The table below lists the substitution energy, change in volume per atom, maximum atomic spin moment and distance to the site's neighbours of 15 zinc-doped crystals, all calculated with PBE in VASP.

| crystal | crystal structure | defect | substitution energy (eV) | change in volume (%) | max. spin moment of an atom (μB) | mean distance to neighbours (Å) |
|---|---|---|---|---|---|---|
| TaNbCo4 | F-43m | Zn-doped, cell of 24 atoms | 0.3 | 1.0 | 0.00 | 2.4098 |
| AlGaAg2O4 | P-3m1 | Zn-doped, cell of 32 atoms | 5.2 | 1.5 | 0.07 | 2.0830 |
| Ga2O3 | R-3c | Zn-doped, cell of 40 atoms | 2.9 | 0.6 | 0.09 | 2.1010 |
| Al3GaO6 | R3 | Zn-doped, cell of 40 atoms | 6.0 | 1.5 | 0.10 | 2.0758 |
| Ga2CdO4 | spinel | Zn-doped, cell of 28 atoms | 2.7 | 0.6 | 0.12 | 2.1158 |
| Sc2Al2InN5 | R-3m | Zn-doped, cell of 40 atoms | 3.7 | 0.9 | 0.12 | 2.2043 |
| MgAl2O4 | Imma | Zn-doped, cell of 28 atoms | 5.8 | 2.0 | 0.13 | 2.0786 |
| ScBO3 | R-3c | Zn-doped, cell of 40 atoms | 5.8 | 2.7 | 0.14 | 1.8340 |
| NiAg | R-3m | Zn-doped, cell of 32 atoms | −0.9 | −1.0 | 0.15 | 2.6743 |
| TaCo2 | cubic Laves | Zn-doped, cell of 24 atoms | 0.4 | 0.9 | 0.16 | 2.4079 |
| InCoO3 | P6_3/mmc | Zn-doped, cell of 30 atoms | −0.8 | 1.5 | 1.44 | 2.0668 |
| MnGaCo2 | Heusler | Zn-doped, cell of 32 atoms | 0.9 | −0.2 | 2.74 | 2.4865 |
| FeCo | CsCl type | Zn-doped, cell of 32 atoms | 0.5 | 0.5 | 2.76 | 2.5097 |
| Fe3Ni20B6 | Fm-3m | Zn-doped, cell of 29 atoms | 0.7 | 1.1 | 3.16 | 2.2514 |
| FeAuPd6 | P4/mmm | Zn-doped, cell of 32 atoms | −1.0 | −0.8 | 3.28 | 2.7878 |

Where the distance to the site's neighbours is larger, the change in volume per atom is usually smaller. One pair that breaks the pattern is Zn-doped TaNbCo4 and Zn-doped Ga2O3. Although Zn-doped TaNbCo4 has a larger distance to the site's neighbours (2.4098 Å, compared with 2.1010 Å for Zn-doped Ga2O3), its change in volume per atom is larger (1.0 %, compared with 0.6 %). The 7 crystals that contain oxygen have a mean distance to the site's neighbours of 2.0507 Å, against 2.4665 Å for the rest.

Each defect carries no charge, and its energy assumes that atoms are exchanged with the pure elements.